### Elastic constant C33, transverse speed of sound and formation energy across a set of crystals that contain lead

This section looks at 10 crystals that contain lead. For each of them, the elastic constant C33, transverse speed of sound and formation energy were calculated with SevenNet-l3i5, using SevenNet 0.13.0.

| crystal | C33 (GPa) | transverse speed of sound (km/s) | formation energy (eV/atom) |
|---|---|---|---|
| Si11Pb (P3m1) | 101.39 | 3.147 | 0.1373 |
| CaHf2PbO6 (P4/mmm) | 335.04 | 3.175 | -2.8981 |
| PtPb2 (P31m) | 26.14 | 0.826 | -0.1674 |
| GePbSeS (P4/mmm) | 140.71 | 2.182 | -0.2851 |
| ZrSnPb2O6 (P4/mmm) | 266.14 | 2.991 | -1.8824 |
| Pb2TeS (P4/mmm) | 97.16 | 1.617 | -0.4017 |
| LaAl2Pb2 (P-3m1) | 67.00 | 1.475 | -0.0977 |
| Si6SnPb (P-42m) | 79.02 | 2.541 | 0.2593 |
| HfTi2Pb3O9 (P4mm) | 33.98 | 1.775 | -2.3905 |
| BaZr2PbO6 (P4/mmm) | 289.61 | 3.353 | -2.8004 |

The transverse speed of sound and the elastic constant C33 seem to follow each other: in most cases, a crystal with a higher transverse speed of sound also has a higher elastic constant C33. An exception is Si11Pb: its transverse speed of sound is higher than that of GePbSeS (3.147 km/s against 2.182 km/s), yet its elastic constant C33 is lower (101.39 GPa against 140.71 GPa).

A mean transverse speed of sound of 2.824 km/s is found for the 4 crystals that contain oxygen, while the other crystals have a mean of 1.965 km/s. Of the crystals in the table, BaZr2PbO6 has the highest transverse speed of sound, at 3.353 km/s, and PtPb2 has the lowest transverse speed of sound, at 0.826 km/s.